Crystals that contain ruthenium compared by mean nearest-neighbour distance and net spin moment per atom

Collected below are 11 crystals that contain ruthenium and their mean nearest-neighbour distance and net spin moment per atom, each value the result of an HSE06 calculation in the unnamed plane-wave code. Not every crystal listed here is guaranteed to be makeable. Calculations of this kind cannot settle that, and some exist only on paper.

```
crystal            structure  mean nearest-neighbour distance (Å)  net moment per atom (μB)
Sr2LiRuO6               I4/m                               2.0233                       0.1
Ca2AlRuO6              Fm-3m                               2.0340                       0.3
Ba2ScRuO6              Fm-3m                               2.1494                       0.3
Ba2RuBO6               Fm-3m                               2.0222                       0.3
Ba2AlRuO6              Fm-3m                               2.1292                       0.3
Ba2TlRuO6              Fm-3m                               2.1677                       0.3
BaCaRuBO6              F-43m                               1.9677                       0.3
SrRuO3      cubic perovskite                               2.1204                       0.4
Ni2Ru2SiGe              P4mm                               2.3550                       0.6
Fe2RuSn                F-43m                               2.6615                       1.6
Fe7Ru                  Fm-3m                               2.6468                       2.9
```

Fe2RuSn tops the list for mean nearest-neighbour distance with 2.6615 Å, while BaCaRuBO6 comes last with 1.9677 Å. By and large, the larger the net spin moment per atom, the larger the mean nearest-neighbour distance. Not every pair fits. With a net spin moment per atom of 0.4 μB, SrRuO3 is ahead of Ba2TlRuO6 at 0.3 μB, but its mean nearest-neighbour distance of 2.1204 Å is smaller than the 2.1677 Å of Ba2TlRuO6.